**Computed mean nearest-neighbour distance and minimum direct gap for films with (010) faces**

Each row holds one of 17 films with (010) faces, together with its mean nearest-neighbour distance and minimum direct gap. The values come from PBEsol calculations run in GPAW.

| crystal | crystal structure | film | mean nearest-neighbour distance (Å) | minimum direct gap (eV) |
|---|---|---|---|---|
| Si6GeC(010) | Cm | 3.7 Å | 2.06 | 0.85 |
| Si3Ge4C(010) | Cm | 9.4 Å | 2.17 | 0.30 |
| Ga2S3(010) | Cc | 6.4 Å | 2.26 | 2.07 |
| CuBiS2(010) | Pnma | 7.8 Å | 2.31 | 1.04 |
| InCuSeS(010) | Cc | 11.9 Å | 2.34 | 0.54 |
| Y4InN5(010) | Immm | 7.3 Å | 2.34 | 0.87 |
| Ga2Se3(010) | Cc | 5.8 Å | 2.37 | 1.62 |
| NaLiS2(010) | C2/m | 6.9 Å | 2.39 | 1.10 |
| AlInP2(010) | Cm | 6.0 Å | 2.39 | 1.23 |
| Al4SbAs2P(010) | Cm | 8.1 Å | 2.42 | 1.22 |
| Al2GaAs3(010) | Imm2 | 6.0 Å | 2.45 | 0.67 |
| Ge2TeS(010) | Cm | 6.0 Å | 2.48 | 0.69 |
| In6AsP5(010) | Cm | 6.3 Å | 2.53 | 0.76 |
| AgBi2S3Cl(010) | P2_1/m | 9.9 Å | 2.55 | 1.19 |
| Ge3Sn2Te3Se2(010) | Cm | 4.2 Å | 2.71 | 0.57 |
| RbHfAgTe3(010) | P2_1/m | 12.5 Å | 2.87 | 0.96 |
| InI(010) | Cmcm | 18.7 Å | 3.20 | 1.23 |

The largest minimum direct gap in the table belongs to Ga2S3(010), at 2.07 eV, and the smallest to Si3Ge4C(010), at 0.30 eV. Sorting the entries by mean nearest-neighbour distance does not put them in any recognisable order of minimum direct gap. Similar mean nearest-neighbour distance (2.34 Å for InCuSeS(010), 2.37 Å for Ga2Se3(010)) goes here with a clearly different minimum direct gap (0.54 eV and 1.62 eV).